### Calculated effective hole mass and minimum direct gap of crystals of four elements

The table below gives the effective hole mass and minimum direct gap for 10 crystals of four elements. All values were obtained from LDA calculations carried out in FLEUR MaX-R8.1. Prior to these calculations, the crystal structures were relaxed with rev-vdW-DF2.

| crystal | structure | hole mass (mₑ) | minimum direct gap (eV) |
|---|---|---|---|
| MgGe2SnO4 | I4mm | 0.86 | 1.53 |
| WMoSe3S | P3m1 | 0.93 | 1.41 |
| Ge3SnSe2S2 | Pm | 0.40 | 0.95 |
| ZnSnSeS | R3m | 0.38 | 0.80 |
| GeBi3SbS7 | P3m1 | 0.41 | 0.45 |
| Ge2BiSbTe5 | P3m1 | 0.06 | 0.38 |
| GeBi2Sb2S7 | P-3m1 | 0.39 | 0.35 |
| GeBi2Sb2I2 | R-3m | 0.07 | 0.34 |
| GeBiSbTe4 | R3m | 0.07 | 0.33 |
| GeBiSb3S7 | P3m1 | 0.36 | 0.30 |

For the majority of entries, a crystal whose minimum direct gap is larger than that of another also has a larger effective hole mass. This trend is not without exceptions. Ge2BiSbTe5 has a larger minimum direct gap than GeBiSb3S7 (0.38 eV against 0.30 eV), yet its effective hole mass is smaller (0.06 mₑ against 0.36 mₑ). A mean minimum direct gap of 0.36 eV is found for the 6 crystals that contain antimony, and one of 1.17 eV for all others. The minimum direct gap ranges from 0.30 eV for GeBiSb3S7 to 1.53 eV for MgGe2SnO4.